Mean nearest-neighbour distance, density and minimum direct gap of crystals that contain cadmium

Below you will find 7 crystals that contain cadmium, together with their mean nearest-neighbour distance, density and minimum direct gap. These numbers were calculated using CP2K 2026.2 and PBE+D4. The mean atomic mass is fixed by the formula alone, so it does not depend on the calculations.

```
crystal,mean atomic mass (u),mean nearest-neighbour distance (Å),density (g/cm³),minimum direct gap (eV)
BaCdCl2F2 (R-3m),60,2.51,4.0,2.99
CdF2 (rutile),50,2.24,5.2,2.87
Zn4CdTe5 (I-4m2),101,2.67,5.6,1.12
ZnCdSeS (Pmm2),72,2.43,5.0,0.95
ZnCdTe2 (R3m),108,2.69,5.7,0.70
CdSe (zinc blende),96,2.66,5.5,0.56
Cd3HgSe4 (Pm),107,2.66,6.1,0.16
```

The mean atomic mass and the mean nearest-neighbour distance tend to rise together in this table, although not without exception. Not every pair follows this. The mean nearest-neighbour distance of ZnCdSeS (2.43 Å) is smaller than that of BaCdCl2F2 (2.51 Å), even though ZnCdSeS has a higher mean atomic mass, 72 u against 60 u.